For 9 crystals that contain platinum, Drude plasma energy, mean nearest-neighbour distance and density were calculated with VASP at the PBE+D3(BJ) level, and the results are collected below.

| crystal | Drude plasma energy (eV) | mean nearest-neighbour distance (Å) | density (g/cm³) |
|---|---|---|---|
| TiPtSe4 (C2/m) | 1.7 | 2.5427 | 7.4 |
| ZrPtSe4 (P-3m1) | 1.6 | 2.6020 | 7.5 |
| NiPtTe4 (C2/m) | 4.8 | 2.6045 | 9.2 |
| PtTeSe (P3m1) | 4.0 | 2.6103 | 10.2 |
| HfPtTe2Se2 (Pm) | 1.8 | 2.6231 | 8.9 |
| PtRhTe4 (C2/m) | 4.6 | 2.6513 | 9.4 |
| PtTe2 (CdI2 type) | 5.0 | 2.7052 | 10.4 |
| TiPtTe4 (C2/m) | 2.9 | 2.7263 | 8.2 |
| HfPtTe4 (C2/m) | 2.7 | 2.7647 | 8.9 |

Among these crystals, PtTe2 has the highest Drude plasma energy (5.0 eV) and ZrPtSe4 the lowest (1.6 eV). In general, the Drude plasma energy is higher where the density is higher, with some exceptions. Against this trend, PtTeSe has a higher density than NiPtTe4 (10.2 g/cm³ and 9.2 g/cm³), but its Drude plasma energy of 4.0 eV is lower than the 4.8 eV of NiPtTe4. Taking the 4 crystals that contain selenium separately, their mean Drude plasma energy is 2.3 eV, and that of the others 4.0 eV.